Comparing density and volume per atom across crystals that contain ruthenium

We used UPET 0.3.1 with PET-OMAD-S to calculate the density and volume per atom of 10 crystals that contain ruthenium. The table shows what came out.

| crystal | structure | density (g/cm³) | volume per atom (Å³) |
|---|---|---|---|
| RhRu | C2 | 12.664 | 13.373 |
| Pt3Ru5 | Pmm2 | 16.250 | 13.931 |
| RuMoGe2 | P2_1 | 9.756 | 14.564 |
| Al8RuOs3 | Immm | 8.930 | 13.755 |
| Al2Ru | P-3m1 | 5.867 | 14.626 |
| RuMo7N8 | P-3m1 | 9.380 | 9.790 |
| RuRe | WC type | 17.128 | 13.925 |
| SrRuO3 | Cmcm | 6.641 | 11.836 |
| Zr2NbRu3Si3 | Amm2 | 8.047 | 15.197 |
| Ti2NbRu3 | Cmmm | 9.322 | 14.603 |

The volume per atom ranges from 9.790 Å³ for RuMo7N8 up to 15.197 Å³ for Zr2NbRu3Si3. For these crystals, the density does not follow the volume per atom in any obvious way. The mean atomic mass in u divided by the volume per atom in Å³, times 1.6605, gives the density in g/cm³.